# Crystals of space group P4/mmm and their densities of states near the Fermi level

We ran PBEsol calculations in GPAW 26.7.0 on 8 crystals of space group P4/mmm, and what you see in the table are the resulting densities of states near the Fermi level. The mean atomic mass is set by the formula alone, and the calculations don't enter into it.

```
crystal     DOS within 0.2 eV of the Fermi level (states/eV per atom)  mean atomic mass (u)
ZrWSe4                                                          0.953                  98.5
Cr5Mo3                                                          0.684                  68.5
Na2Li4HgPb                                                      0.424                  60.2
NbAlCo2                                                         0.726                  59.4
GaFe3Co4                                                        0.530                  59.1
AlGaNi2                                                         0.428                  53.5
BaZr3O6                                                         0.530                  50.7
Sr2VAlO6                                                        0.085                  34.9
```

Among these crystals, ZrWSe4 has the highest density of states near the Fermi level, 0.953 states/eV per atom, while Sr2VAlO6 has the lowest, 0.085 states/eV per atom. Now compare density of states near the Fermi level with mean atomic mass: crystals with a higher density of states near the Fermi level mostly have a higher mean atomic mass too. Not every crystal fits, though. BaZr3O6 has a density of states near the Fermi level of 0.530 states/eV per atom against 0.424 states/eV per atom for Na2Li4HgPb, but its mean atomic mass, at 50.7 u, is lower than the 60.2 u of Na2Li4HgPb.